Here are 6 crystals of space group R3m that contain tellurium with their minimum direct gap, effective hole mass and lattice parameter a. The values come from revTPSS calculations run in VASP 6.6.1. No calculation is behind the mean atomic mass. It is read off the formula.

```json
[
  {"crystal": "GePbTeS", "minimum direct gap (eV)": 0.5, "hole mass (mₑ)": 0.144, "a (Å)": 4.193, "mean atomic mass (u)": 109.9},
  {"crystal": "Mg4TeSe3", "minimum direct gap (eV)": 1.8, "hole mass (mₑ)": 0.517, "a (Å)": 4.306, "mean atomic mass (u)": 57.7},
  {"crystal": "SrCaTeS", "minimum direct gap (eV)": 2.3, "hole mass (mₑ)": 0.422, "a (Å)": 4.371, "mean atomic mass (u)": 71.8},
  {"crystal": "ZnCdTe2", "minimum direct gap (eV)": 0.9, "hole mass (mₑ)": 0.194, "a (Å)": 4.466, "mean atomic mass (u)": 108.2},
  {"crystal": "CdPb4Te4Se", "minimum direct gap (eV)": 0.8, "hole mass (mₑ)": 0.253, "a (Å)": 4.481, "mean atomic mass (u)": 153.1},
  {"crystal": "HgPb4Te4Se", "minimum direct gap (eV)": 0.8, "hole mass (mₑ)": 0.761, "a (Å)": 4.506, "mean atomic mass (u)": 161.9}
]
```

There is a rough trend. A larger lattice parameter a usually comes with a higher mean atomic mass. Compare SrCaTeS and GePbTeS: SrCaTeS has a lattice parameter a of 4.371 Å and GePbTeS one of 4.193 Å, so SrCaTeS has the larger lattice parameter a. Its mean atomic mass is lower, though: 71.8 u for SrCaTeS, 109.9 u for GePbTeS. The largest lattice parameter a belongs to HgPb4Te4Se (4.506 Å), the smallest to GePbTeS (4.193 Å).

Not all of these crystals are necessarily makeable, and these calculations can't settle that. Some exist only on paper.